Calculations with SevenNet-l3i5 in SevenNet 0.13.0 gave the elastic constant C11, Poisson's ratio and minimum optical phonon frequency listed here. The table holds 10 crystals that contain rhodium.

\begin{tabular}{lrrr}
\hline
crystal & C11 (GPa) & Poisson's ratio & min. optical phonon at Γ (cm⁻¹) \\
\hline
NbNi2Rh (P4/mmm) & 309.14 & 0.38 & 103.2 \\
Rh3Si2Se2 (R-3m) & 161.24 & 0.31 & -124.4 \\
EuAl9PdRh (P-6m2) & 129.97 & 0.38 & 22.9 \\
AlCuRh2 (P4/mmm) & 318.33 & 0.32 & 113.1 \\
NbCo2Rh (P4/mmm) & 292.11 & 0.38 & 40.2 \\
Al3NiPtRh (P4mm) & 196.44 & 0.42 & 55.7 \\
CuRh (WC type) & 306.10 & 0.36 & 105.3 \\
CoCuRhIr (P3m1) & 331.74 & 0.37 & 59.1 \\
Ta2Al3Rh (P6\_3/mmc) & 239.98 & 0.34 & 64.3 \\
Co2RhIr (P3m1) & 401.08 & 0.34 & 83.7 \\
\hline
\end{tabular}

The minimum optical phonon frequency ranges from -124.4 cm⁻¹ for Rh3Si2Se2 to 113.1 cm⁻¹ for AlCuRh2. As a rule, a higher minimum optical phonon frequency comes with a higher elastic constant C11. The rule is not strict. CuRh and CoCuRhIr are one exception. The minimum optical phonon frequency of CuRh is higher (105.3 cm⁻¹ against 59.1 cm⁻¹). But its elastic constant C11 is lower (306.10 GPa against 331.74 GPa). A negative frequency in this table is not a real negative value. It stands for an imaginary frequency. So the structure, in this form, is not stable.